Using SevenNet at the SevenNet-l3i5 level, I obtained the formation energy, lattice parameter a and density of 7 crystals of space group P-43m that contain oxygen, as listed below.

```
crystal  formation energy (eV/atom)  a (Å)  density (g/cm³)
Hf4H7O                        -0.73  4.854            10.70
Zr4H7O                        -0.76  4.909             5.45
ZnCd3O4                       -1.10  5.021             6.12
Zn3CdO4                       -1.30  4.757             5.75
Hf3SnO8                       -3.00  5.137             9.58
Zr3HfO8                       -3.35  5.165             6.99
Hf3TiO8                       -3.38  5.072             9.05
```

The lattice parameter a is largest for Zr3HfO8, with 5.165 Å, and smallest for Zn3CdO4, with 4.757 Å. The lattice parameter a and the formation energy tend to move in opposite directions: where the lattice parameter a is larger, the formation energy is mostly lower. Not every pair follows this. For Zr4H7O the lattice parameter a is 4.909 Å and for Zn3CdO4 it is 4.757 Å, so Zr4H7O has the larger lattice parameter a, yet the formation energy of Zr4H7O, -0.76 eV/atom, is higher than that of Zn3CdO4, -1.30 eV/atom. Split into two groups, the table gives a mean lattice parameter a of 5.057 Å for the 4 crystals that contain hafnium and 4.896 Å for all others.